Below are 12 crystals of space group P6_3/mmc with their elastic constant C12, elastic constant C33 and mean nearest-neighbour distance. We computed them with PET-OMAD-S, using UPET.

```
crystal   C12 (GPa)  C33 (GPa)  mean nearest-neighbour distance (Å)
OsB2          165.8     791.60                               1.9703
AlMo3C2       136.5     332.72                               2.2171
Ti3SiB2       110.3     243.91                               2.2776
Ta2PC         129.6     376.12                               2.2932
SiGe           53.1     158.36                               2.3706
InSiB         112.0      67.25                               2.3861
Ti3SiGe2       86.2     167.44                               2.5423
SrGa2P2        32.5     121.85                               2.5508
SrAl2P2        37.7     120.16                               2.5544
Mg2HgPt       122.9     144.09                               2.6933
Na3P           20.4      59.72                               2.8712
Al3Sn          59.2      90.70                               2.9068
```

The highest elastic constant C12 is found for OsB2 (165.8 GPa), the lowest elastic constant C12 for Na3P (20.4 GPa). Crystals with a higher elastic constant C33 mostly have a higher elastic constant C12 as well.

SiGe and InSiB break the trend. With 158.36 GPa, the elastic constant C33 of SiGe is higher than the 67.25 GPa of InSiB. The elastic constant C12 of SiGe is lower, though: 53.1 GPa against 112.0 GPa. For the 3 crystals that contain boron, the elastic constant C12 averages 129.4 GPa. The remaining crystals average 75.3 GPa.